Table of elastic constant C11 and basal-plane Drude plasma energy for crystals that contain niobium

The table lists the calculated elastic constant C11 and basal-plane Drude plasma energy of 6 crystals that contain niobium, obtained with PBE in GPAW.

```
crystal  structure  C11 (GPa)  basal-plane Drude plasma energy (eV)
TaNbP2       P-6m2      278.1                                   1.8
NbSiC2       P-4m2      324.5                                   4.8
NbMo2       I4/mmm      407.9                                   7.4
HfNbC2      P4/mmm      524.9                                   5.8
TiNbC2      P4/mmm      546.6                                   5.8
NbB2        P6/mmm      595.5                                   8.3
```

NbB2 has the highest basal-plane Drude plasma energy in the table, at 8.3 eV, and TaNbP2 the lowest, at 1.8 eV. Basal-plane Drude plasma energy and elastic constant C11 tend to rise together, a higher basal-plane Drude plasma energy mostly going with a higher elastic constant C11. The tendency does not hold for NbMo2 and TiNbC2: the basal-plane Drude plasma energy of NbMo2 is higher (7.4 eV against 5.8 eV), while its elastic constant C11 is lower (407.9 GPa against 546.6 GPa).